Films that contain yttrium and their ionisation energy, band gap and electron affinity

The ionisation energy, band gap and electron affinity of 7 films that contain yttrium follow. They were calculated with SIESTA, using PBEsol. The crystal structures were relaxed beforehand with a different method, r2SCAN.

```
crystal          crystal structure    film  ionisation energy (eV)  band gap (eV)  electron affinity (eV)
YSc5N6(010)                   Cmmm   6.8 Å                   3.582          0.178                    3.40
YSc4N5(100)                   C2/m  18.6 Å                   3.598          0.264                    3.33
YSc2AlInN5(010)               Imm2   9.2 Å                   3.740          0.855                    2.89
LaLuY2O6(010)                   Cm   5.5 Å                   3.744          2.782                    0.96
Y2HfO5(001)                   Cmcm   5.4 Å                   3.813          2.880                    0.93
YWN3(001)                     C2/c   8.7 Å                   5.346          1.558                    3.79
YOF(100)                    P4/nmm   3.8 Å                   5.516          4.774                    0.74
```

As a rule, the electron affinity is smaller where the band gap is larger. The rule is not strict. Not every pair fits. For YWN3(001) the band gap is 1.558 eV and the electron affinity is 3.79 eV. For YSc4N5(100) they are 0.264 eV and 3.33 eV. The electron affinity of YWN3(001) is larger, although its band gap is larger. Crystals that contain oxygen: 3 entries, mean electron affinity 0.88 eV. All others: mean electron affinity 3.35 eV.